Calculation setup: rev-vdW-DF2, code VASP. The table gives density and mean nearest-neighbour distance for 14 crystals of three elements.

| crystal | structure | density (g/cm³) | mean nearest-neighbour distance (Å) |
|---|---|---|---|
| K4NCl | P-6m2 | 2.1 | 2.982 |
| Sb2AsTe2 | C2/m | 6.4 | 2.772 |
| NbWTe4 | P-6m2 | 8.4 | 2.770 |
| Ge2Sb2S5 | P-3m1 | 4.5 | 2.693 |
| WPbSe4 | P2/m | 8.0 | 2.597 |
| ZrHfS4 | P2/m | 4.8 | 2.547 |
| PtSnS4 | P-3m1 | 5.9 | 2.496 |
| Ni4Te3Se | P4mm | 7.4 | 2.465 |
| CoSnCl6 | R3 | 3.4 | 2.419 |
| BSbP2 | P3m1 | 4.0 | 2.208 |
| V2GaC | R3m | 6.5 | 2.182 |
| GeSnC2 | P-6m2 | 5.1 | 1.986 |
| PdGeO3 | C2/m | 6.0 | 1.847 |
| WSiO4 | P-4m2 | 6.2 | 1.795 |

Of all entries, NbWTe4 has the highest density, at 8.4 g/cm³. K4NCl has the lowest, at 2.1 g/cm³. Mean nearest-neighbour distance and density show no clear relation in this table. Mean density: 7.5 g/cm³ for the 3 crystals that contain tungsten, 5.1 g/cm³ for the remaining ones.